This table holds the ionisation energy and band gap for 8 films that contain silicon. None of it is measured: the numbers were computed with rSCAN, using VASP 6.6.1. Before these calculations, all structures had been relaxed with PBEsol.

<table>
<tr><th>crystal</th><th>crystal structure</th><th>film</th><th>ionisation energy (eV)</th><th>band gap (eV)</th></tr>
<tr><td>NaSi2(001)</td><td>P4_132</td><td>6.4 Å</td><td>4.3</td><td>0.32</td></tr>
<tr><td>SiPbC2(11-20)</td><td>R3m</td><td>10.2 Å</td><td>4.1</td><td>0.49</td></tr>
<tr><td>SiGe(001)</td><td>Pmma</td><td>22.2 Å, H-capped</td><td>4.7</td><td>0.89</td></tr>
<tr><td>Si2GeN4(010)</td><td>P2_1/m</td><td>7.4 Å</td><td>6.1</td><td>1.29</td></tr>
<tr><td>Si2GeSn(11-20)</td><td>R3m</td><td>8.2 Å, H-capped</td><td>4.8</td><td>1.43</td></tr>
<tr><td>SiC(110)</td><td>zinc blende</td><td>12.3 Å, H-capped</td><td>5.3</td><td>2.21</td></tr>
<tr><td>Si2SeO3(0001)</td><td>–</td><td>7 Å, Se at the surface</td><td>6.8</td><td>2.80</td></tr>
<tr><td>SiO2(0001)</td><td>P3_221</td><td>5.5 Å</td><td>8.6</td><td>4.09</td></tr>
</table>

No crystal in the table has a band gap above that of SiO2(0001) (4.09 eV) or below that of NaSi2(001) (0.32 eV). The band gap and the ionisation energy mostly rise together here, with a few crystals out of step. An exception to watch for is SiPbC2(11-20). Its band gap of 0.49 eV is above the 0.32 eV of NaSi2(001), and still its ionisation energy (4.1 eV) is lower than that of NaSi2(001) (4.3 eV).